Point defects in crystals that contain manganese compared by density of states near the Fermi level and maximum atomic spin moment

This entry covers 11 point defects in crystals that contain manganese. Their density of states near the Fermi level and maximum atomic spin moment were calculated with r2SCAN, using VASP. Structures were relaxed beforehand with PBEsol.

| crystal | crystal structure | defect | DOS within 0.4 eV of the Fermi level (states/eV per atom) | max. spin moment of an atom (μB) |
|---|---|---|---|---|
| MnAu | CsCl type | Au vacancy, cell of 31 atoms | 0.442 | 4.15 |
| MnCoPd3Pt3 | P-4m2 | 16.7% Cu | 0.678 | 4.04 |
| Li2MgMnPd4 | R-3m | 25% In | 0.375 | 3.99 |
| MnPt3 | Cu3Au type | Pd-doped, cell of 32 atoms | 0.666 | 3.99 |
| MnFeNi4Pd2 | Pm | 25% Pt | 0.511 | 3.90 |
| MnFeCo3Ni3 | P-4m2 | 16.7% Cu | 0.689 | 3.47 |
| MnB2 | P6/mmm | Mo-doped, cell of 24 atoms | 0.200 | 3.05 |
| MnAlGe | P4/nmm | Al-on-Mn antisite, cell of 24 atoms | 0.325 | 2.59 |
| MnAlIn | Fmmm | 25% Ge | 0.500 | 2.58 |
| Mn3AlC | Pm-3m | 12.5% B | 0.704 | 2.38 |
| LaMn2Si2 | I4/mmm | 25% Sb, −1.5% biaxial strain in the (001) plane | 0.492 | 2.34 |

Of all entries, Mn3AlC with 12.5% B shows the highest density of states near the Fermi level (0.704 states/eV per atom). The lowest density of states near the Fermi level belongs to Mo-doped MnB2 (0.200 states/eV per atom). Knowing the density of states near the Fermi level of a crystal in this table says little about its maximum atomic spin moment.